Calculated with PBEsol in Quantum ESPRESSO 7.5, the distance to the site's neighbours and change in volume per atom of 10 lead-doped crystals are summarized in the following table.

```
crystal,crystal structure,defect,mean distance to neighbours (Å),change in volume (%)
AlGa2N3,Cmc2_1,"Pb-doped, cell of 24 atoms",2.2149,5.75
Ga3AlN4,P-43m,"Pb-doped, cell of 32 atoms",2.2279,4.15
MoN,P6_3/mmc,"Pb-doped, cell of 32 atoms",2.3642,3.33
GaB4P2N3,R3m,"Pb-doped, cell of 40 atoms",2.1368,2.98
HfSiS,P4/nmm,"Pb-doped, −1% biaxial strain in the (001) plane, cell of 24 atoms",2.8441,2.63
YSc2N3,I4/mmm,"Pb-doped, cell of 30 atoms",2.4712,2.32
Al2Ga3InSb6,P3m1,"Pb-doped, cell of 36 atoms",2.9178,2.07
AlInO2,P6_3/mmc,"Pb-doped, cell of 32 atoms",2.3536,1.77
Ga2In3As4P,R3m,"Pb-doped, cell of 30 atoms",2.6927,1.48
NaBi2,cubic Laves,"Pb-doped, cell of 24 atoms",3.2596,0.22
```

Of all entries, Pb-doped AlGa2N3 has the largest change in volume per atom (5.75 %) and Pb-doped NaBi2 the smallest (0.22 %). With few exceptions, the distance to the site's neighbours is smaller where the change in volume per atom is larger. Exceptions do occur. Pb-doped HfSiS has a larger change in volume per atom than Pb-doped AlInO2 (2.63 % against 1.77 %), yet its distance to the site's neighbours is larger (2.8441 Å against 2.3536 Å). The 5 crystals that contain nitrogen have a mean change in volume per atom of 3.71 %, compared with 1.63 % for the rest.